This memo reports the lattice parameter b and minimum direct gap of 7 crystals of space group P-1 that contain oxygen. All values were calculated with r2SCAN using VASP.

```
crystal         b (Å)  minimum direct gap (eV)
Li2W2O7          7.05                     4.00
Zr7P4O8          6.74                     1.11
K4PbO4           6.59                     2.22
BaGe2O5          5.73                     2.96
Zr2HfTiO8        5.73                     2.92
Li3InMo2As2O14   5.49                     3.32
ZrSi2GeO8        5.22                     3.23
```

From these data, no systematic connection between minimum direct gap and lattice parameter b can be identified. The largest minimum direct gap in the table belongs to Li2W2O7 (4.00 eV). The smallest belongs to Zr7P4O8 (1.11 eV). Whether all of these crystals can be made is not shown by calculations of this kind. Several may exist only on paper.